### Table of maximum atomic spin moment and gap between filled and empty levels for point defects in crystals that contain tin

For this exercise we computed the maximum atomic spin moment and gap between filled and empty levels of 8 point defects in crystals that contain tin with PBE+D3, using CP2K, and collected the results in the following table. The crystal structures used here had been relaxed beforehand with PBEsol.

| crystal | crystal structure | defect | max. spin moment of an atom (μB) | gap between filled and empty levels (eV) |
|---|---|---|---|---|
| Si3SnO8 | C2 | Si vacancy (site 2 of 2), cell of 23 atoms | 0.92 | 0.9 |
| SnSiO4 | P2 | 8.33% N | 0.74 | 0.8 |
| SiGeSnN4 | Cm | Ge vacancy (6-fold site), cell of 27 atoms | 0.66 | 0.0 |
| Si2SnO6 | C2 | Sb-doped, cell of 36 atoms | 0.50 | 0.7 |
| ZnSi2SnO7 | C2 | Sb-doped, cell of 33 atoms | 0.50 | 0.0 |
| MgCdSn2O6 | R3 | Cd-on-Sn antisite (site 2 of 2), cell of 40 atoms | 0.29 | 0.3 |
| LiAlSn2O6 | R3 | Li vacancy, cell of 39 atoms | 0.20 | 0.0 |
| Mg2SiSnN4 | I-4 | Ga-doped, cell of 32 atoms | 0.18 | 0.0 |

On the whole, the maximum atomic spin moment rises along with the gap between filled and empty levels: where the gap between filled and empty levels is larger, the maximum atomic spin moment is usually larger too. You can see an exception in the Cd-on-Sn antisite in MgCdSn2O6 and the Ge vacancy in SiGeSnN4: the Cd-on-Sn antisite in MgCdSn2O6 has the larger gap between filled and empty levels of the two, 0.3 eV compared with 0.0 eV, and still its maximum atomic spin moment (0.29 μB) is smaller than that of the Ge vacancy in SiGeSnN4 (0.66 μB).